### Results for crystals of space group I4/mmm: elastic constant C33, Poisson's ratio, shear modulus and elastic constant C11

Calculations with PET-OMat-S, carried out in UPET, gave the elastic constant C33, Poisson's ratio, shear modulus and elastic constant C11 of 16 crystals of space group I4/mmm shown in the table.

| crystal | C33 (GPa) | Poisson's ratio | shear modulus (GPa) | C11 (GPa) |
|---|---|---|---|---|
| Ni2PdPt | 239.7 | 0.327 | 76.1 | 272.8 |
| Hf4NbN5 | 500.4 | 0.289 | 128.7 | 435.3 |
| ZrFe2Ge2 | 181.4 | 0.351 | 50.8 | 222.2 |
| YGa2Ni2C | 231.2 | 0.366 | 35.6 | 142.5 |
| YIn4N5 | 260.2 | 0.249 | 94.2 | 286.8 |
| Nb2CrN3 | 473.2 | 0.320 | 110.3 | 422.8 |
| Fe2NiPt | 167.2 | −0.024 | 130.9 | 187.1 |
| ZrBe12 | 243.2 | 0.112 | 123.7 | 340.0 |
| BaPt2B2 | 193.6 | 0.274 | 53.9 | 217.1 |
| NiAgRh2 | 219.5 | 0.343 | 60.9 | 225.3 |
| Ta2Cu3 | 167.5 | 0.394 | 37.4 | 192.5 |
| Sr2MnS4 | 103.4 | 0.329 | 20.7 | 84.0 |
| WGe2 | 377.0 | 0.196 | 123.8 | 292.1 |
| AlMo2 | 222.2 | 0.316 | 75.3 | 276.1 |
| Hf2WC3 | 589.4 | 0.220 | 178.4 | 479.3 |
| NaFe2Sb2 | 65.3 | 0.350 | 10.6 | 40.7 |

On the whole, the elastic constant C11 and the elastic constant C33 rose together: crystals whose elastic constant C11 was higher mostly also had a higher elastic constant C33. For ZrFe2Ge2 and YGa2Ni2C, the relation was reversed: ZrFe2Ge2 had the higher elastic constant C11 (222.2 GPa, compared with 142.5 GPa), yet its elastic constant C33 (181.4 GPa) was lower than that of YGa2Ni2C (231.2 GPa).